Here are outward shift of the neighbours and maximum shift of a host atom for 9 point defects in crystals that contain silver. Every value was calculated with EAM, using LAMMPS.

```
crystal   crystal structure                                                                 defect  mean outward shift of neighbours (Å)  max. shift of a host atom (Å)
Ag6AuPd              P4/mmm                                    Au-on-Pd antisite, cell of 32 atoms                                 0.009                           0.01
Ag2Au                    Cm                             Au vacancy (site 2 of 4), cell of 35 atoms                                -0.023                           0.06
ZrAg                   R-3m                                    Ag-on-Zr antisite, cell of 32 atoms                                -0.025                           0.03
Ag3Pt            Cu3Au type                                    Pt-on-Ag antisite, cell of 32 atoms                                -0.030                           0.10
Al5Ag2                 R-3m                             Al vacancy (site 1 of 3), cell of 27 atoms                                -0.050                           0.11
CoCuAg2                  Cm      Co-on-Ag antisite (next to 7 Ag, 3 Co and 2 Cu), cell of 24 atoms                                -0.053                           0.09
AgAu2Pt3               Amm2                             Au vacancy (site 1 of 2), cell of 35 atoms                                -0.054                           0.11
AgPt3                  Cmmm  Ag vacancy, +0.5% biaxial strain in the (110) plane, cell of 31 atoms                                -0.082                           0.09
AgPb              CsCl type                                           Pb vacancy, cell of 31 atoms                                -0.379                           0.38
```

Crystals with a larger outward shift of the neighbours mostly have a smaller maximum shift of a host atom, though not in every case. Against the tendency, the Al vacancy in Al5Ag2 and the Ag vacancy in AgPt3 stand the other way round in maximum shift of a host atom: the Al vacancy in Al5Ag2 has the larger outward shift of the neighbours (-0.050 Å vs. -0.082 Å), but a maximum shift of a host atom of 0.11 Å, which is larger than 0.09 Å. The largest maximum shift of a host atom in the table belongs to the Pb vacancy in AgPb at 0.38 Å, and the smallest to the Au-on-Pd antisite in Ag6AuPd at 0.01 Å.